# Table of bulk modulus, mean nearest-neighbour distance and elastic constant C33 for crystals that contain hafnium

Below are the bulk modulus, mean nearest-neighbour distance and elastic constant C33 of 9 crystals that contain hafnium. All values were calculated with LDA using SIESTA 5.4.2.

| crystal | bulk modulus (GPa) | mean nearest-neighbour distance (Å) | C33 (GPa) |
|---|---|---|---|
| HfTe2 (CdI2 type) | 38 | 2.84 | 63.27 |
| HfTeSe (P3m1) | 39 | 2.71 | 57.49 |
| HfSnSe3S (P3m1) | 46 | 2.64 | 55.00 |
| HfSnS4 (P-3m1) | 41 | 2.55 | 41.50 |
| SrHfCu10 (P6/mmm) | 148 | 2.48 | 246.10 |
| Hf2BrN2Cl (R3m) | 63 | 2.31 | 52.15 |
| HfTiC2 (P4/mmm) | 269 | 2.22 | 584.49 |
| HfWN2 (P-6m2) | 347 | 2.18 | 694.41 |
| HfO2 (rutile) | 245 | 2.06 | 513.39 |

On the whole, the bulk modulus goes down as the mean nearest-neighbour distance goes up, although some crystals may not fit the trend. A case that breaks the pattern is HfSnSe3S next to HfSnS4. Its mean nearest-neighbour distance is larger, 2.64 Å compared with 2.55 Å, and still its bulk modulus is higher, 46 GPa compared with 41 GPa. At the top end of the bulk modulus column is HfWN2 (347 GPa), and at the bottom end is HfTe2 (38 GPa).